**Results for films with (001) faces: mean nearest-neighbour distance and work function**

Using VASP at the PBE level, we calculated the mean nearest-neighbour distance and work function of 13 films with (001) faces. The results are tabulated below.

```
crystal        crystal structure                     film  mean nearest-neighbour distance (Å)  work function (eV)
Cu2As(001)                P4/nmm                    5.9 Å                                2.588                 5.0
Al2In3P5(001)                  –  14 Å, Al at the surface                                2.586                 4.9
CoIrSi2(001)                P2_1                    4.6 Å                                2.331                 4.7
CoSi(001)                      –   9 Å, Co at the surface                                2.309                 4.5
RhSi(001)                  P2_13                    4.7 Å                                2.419                 4.5
PdSb2(001)                  Pa-3                   13.1 Å                                2.656                 4.5
Al(001)                      fcc                   10.1 Å                                2.853                 4.3
TiSi(001)                   Pnma                    5.0 Å                                2.472                 4.3
CoSb2(001)                P2_1/c                    5.8 Å                                2.463                 4.2
LaBi(001)                      –  10 Å, La at the surface                                3.277                 3.6
GdYN2(001)                     –   10 Å, Y at the surface                                2.344                 3.1
ZrVSi(001)                P4/nmm                   14.5 Å                                2.599                 2.9
TiN(001)               rock salt                    8.5 Å                                2.053                 2.8
```

The work function does not appear to follow the mean nearest-neighbour distance in any consistent way here. For Cu2As(001), the mean nearest-neighbour distance is 2.588 Å and the work function 5.0 eV. For ZrVSi(001), the figures are 2.599 Å and 2.9 eV, so a similar mean nearest-neighbour distance comes with a clearly different work function.